Films that contain germanium: work function and density of states near the Fermi level

For each of 15 films that contain germanium, the table gives the work function and density of states near the Fermi level as calculated with rSCAN in GPAW 26.7.0. All structures were relaxed with PBEsol before these calculations.

| crystal | crystal structure | film | work function (eV) | DOS within 0.2 eV of the Fermi level (states/eV per atom) |
|---|---|---|---|---|
| W3Si4Ge2(001) | C2/m | 13.5 Å | 4.14 | 0.416 |
| HfTa2Ga2Si2Ge2(001) | – | 13 Å, Ga at the surface | 4.17 | 0.401 |
| PtGe2(100) | Pnnm | 5.8 Å | 4.68 | 0.542 |
| Ir3Ge2Pb(001) | – | 9 Å, Pb at the surface | 4.41 | 0.558 |
| BaGe5(110) | Imma | 6.3 Å | 4.04 | 0.231 |
| CuIrGe2(010) | Pnnm | 13.1 Å | 4.63 | 0.428 |
| TiRu2WGe2(001) | – | 12 Å, W at the surface | 4.23 | 0.745 |
| Co2NiSiGe(11-20) | P3m1 | 7.6 Å | 4.94 | 0.916 |
| MoSiGe(110) | I4mm | 11.5 Å | 4.23 | 0.459 |
| Al2Ru2Ge(001) | – | 14 Å, Ge at the surface | 4.61 | 0.236 |
| MnGe(001) | P2_13 | 4.7 Å | 4.46 | 0.492 |
| TiGeSb(100) | – | 7 Å, Sb at the surface | 4.32 | 0.676 |
| HfTa2Si4Ge2(001) | – | 13 Å, Si at the surface | 4.33 | 0.433 |
| Si2GeC(110) | Pmn2_1 | 9.2 Å | 4.44 | 0.179 |
| IrGe(001) | – | 9 Å, Ge at the surface | 4.69 | 0.414 |

The work function does not follow the density of states near the Fermi level in any clear way here. Values of work function range from 4.04 eV for BaGe5(110) to 4.94 eV for Co2NiSiGe(11-20).